The table holds elastic constant C12, longitudinal speed of sound and minimum optical phonon frequency for 9 crystals that contain nitrogen. The values come from PET-OMat-S calculations run in UPET.

| crystal | C12 (GPa) | longitudinal speed of sound (km/s) | min. optical phonon at Γ (cm⁻¹) |
|---|---|---|---|
| Sc2AlN3 (I4/mmm) | 52 | 9.9 | 42.3 |
| V4WCN4 (P3m1) | 169 | 8.7 | 101.6 |
| V5W2N7 (P-6m2) | 181 | 8.3 | 68.7 |
| YNbN2 (P6_3/mmc) | 113 | 7.7 | 112.5 |
| Ti2TaC2N (P-3m1) | 155 | 7.6 | 137.1 |
| NbW2CN2 (P-6m2) | 202 | 7.0 | 138.4 |
| TaVCN (P-6) | 227 | 6.7 | 135.9 |
| Al2InAs2N (I-4m2) | 52 | 5.2 | 56.8 |
| GaCd3N (Pm-3m) | 58 | 3.3 | −27.1 |

Knowing the minimum optical phonon frequency of a crystal in this table says little about its longitudinal speed of sound. Of all entries, Sc2AlN3 has the highest longitudinal speed of sound, at 9.9 km/s, and GaCd3N the lowest, at 3.3 km/s.

Where the table gives a negative frequency, read it as imaginary. Such a mode indicates that the structure cannot remain stable in this form.